**Refractive index at 589 nm and extinction coefficient at 193 nm of crystals of four elements**

The table that follows gathers 10 crystals of four elements together with their refractive index at 589 nm and extinction coefficient at 193 nm. The values are not measured but calculated, with r2SCAN (shifted to the evGW@r2SCAN gap) as implemented in VASP 6.6.1.

| crystal | structure | refractive index at 589 nm | extinction coefficient at 193 nm |
|---|---|---|---|
| Li8GeSnO8 | Amm2 | 1.61 | 0.000 |
| Ba2HfTiO6 | Fm-3m | 2.10 | 1.270 |
| HfSnPb2O6 | P4/mmm | 2.44 | 1.394 |
| Mg3ZnSe2S2 | Pm | 2.05 | 0.572 |
| MgBe3Ge4P8 | C2 | 3.30 | 2.937 |
| Mg3ZnSe2S2 | Cmm2 | 2.05 | 0.559 |
| TaAlPb2O6 | P4/mmm | 2.34 | 1.492 |
| Mg3BeGe4P8 | C2 | 3.16 | 2.649 |
| ZrSnPb2O6 | P4/mmm | 2.47 | 1.756 |
| MgBeGe2P4 | I-4 | 3.29 | 2.775 |

Of the crystals in the table, MgBe3Ge4P8 has the highest extinction coefficient at 193 nm, 2.937, and Li8GeSnO8 the lowest, 0.000. Looking down the table, I see that the crystals with a higher refractive index at 589 nm mostly show a higher extinction coefficient at 193 nm too. I note an exception in HfSnPb2O6 and TaAlPb2O6. Although HfSnPb2O6 has a higher refractive index at 589 nm (2.44) than TaAlPb2O6 (2.34), its extinction coefficient at 193 nm of 1.394 is lower than the 1.492 found for TaAlPb2O6. I have separated the 3 crystals that contain beryllium from the rest. Their mean extinction coefficient at 193 nm is 2.787, against 1.006 for the others.